Formation energy and mean nearest-neighbour distance across crystals of space group Pnma

Calculated formation energy and mean nearest-neighbour distance for 17 crystals of space group Pnma follow. Method: PET-OMat-S, program: UPET. The mean atomic mass column comes from the chemical formula, not from the calculations.

| crystal | mean atomic mass (u) | formation energy (eV/atom) | mean nearest-neighbour distance (Å) |
|---|---|---|---|
| Na2S | 26 | -1.0444 | 2.80 |
| FeB | 33 | -0.3689 | 1.97 |
| Ca3AsN | 42 | -1.1154 | 2.54 |
| Mn3C | 44 | -0.1676 | 1.97 |
| NaLiTe | 53 | -1.0119 | 2.94 |
| SrCaGe | 67 | -0.6086 | 3.14 |
| Sr3AsN | 70 | -0.9208 | 2.73 |
| Mo3C | 75 | 0.0072 | 2.21 |
| SrBr2 | 82 | -2.2881 | 3.13 |
| Ni3Sn2 | 83 | -0.2602 | 2.54 |
| CsGeBr3 | 89 | -1.2342 | 2.94 |
| CsSnBr3 | 98 | -1.3709 | 3.09 |
| ZrTe | 109 | -0.8863 | 2.89 |
| CsPbBr3 | 116 | -1.4584 | 3.18 |
| NbIrGe | 119 | -0.5139 | 2.56 |
| CsBaI3 | 130 | -1.8460 | 3.57 |
| IrGe | 132 | -0.3211 | 2.51 |

Mean nearest-neighbour distance and formation energy tend to move in opposite directions: where mean nearest-neighbour distance is larger, formation energy is usually lower. SrCaGe and Ca3AsN go against this tendency. SrCaGe has the larger mean nearest-neighbour distance (3.14 Å against 2.54 Å), yet its formation energy is higher: -0.6086 eV/atom against -1.1154 eV/atom. With mean nearest-neighbour distance of 3.14 Å and 3.13 Å, SrCaGe and SrBr2 are near twins in that respect. In formation energy they differ: -0.6086 eV/atom and -2.2881 eV/atom. Down the group, mean nearest-neighbour distance rises at each step: CsGeBr3 2.94 Å, CsSnBr3 3.09 Å, CsPbBr3 3.18 Å.